Maximum gap near the Fermi level and maximum atomic spin moment for a set of aluminium-doped crystals

This section collects maximum gap near the Fermi level and maximum atomic spin moment for 10 aluminium-doped crystals. The values are results of r2SCAN calculations carried out with VASP 6.6.1.

```
crystal,crystal structure,defect,max. gap near the Fermi level (eV),max. spin moment of an atom (μB)
SiCO4,P2_1,"Al-doped, cell of 24 atoms",6.60,0.21
YScSi2O7,C2,"Al-doped, cell of 33 atoms",4.74,0.55
Ba2ZnGe2O7,P-42_1m,"Al-doped, cell of 24 atoms",3.60,0.19
LiTaO3,R3c,"Al-doped, cell of 40 atoms",3.00,0.51
SiGe5N8,Pm,"Al-doped, cell of 28 atoms",2.70,0.27
GeSnO4,Pc,"Al-doped, cell of 24 atoms",2.52,0.43
CsCSN,Pnma,"Al-doped, cell of 32 atoms",1.58,0.57
C,Ia-3,"Al-doped, cell of 32 atoms",1.51,0.33
CaMgFeH6,F-43m,"Al-doped, cell of 36 atoms",1.39,0.26
Ge2SnN4,P2_1/m,"Al-doped, cell of 28 atoms",1.38,0.27
```

Of all entries, Al-doped Ba2ZnGe2O7 shows the smallest maximum atomic spin moment, 0.19 μB, and Al-doped CsCSN the largest, 0.57 μB. Comparing the maximum atomic spin moment with the maximum gap near the Fermi level across the table reveals no consistent pattern.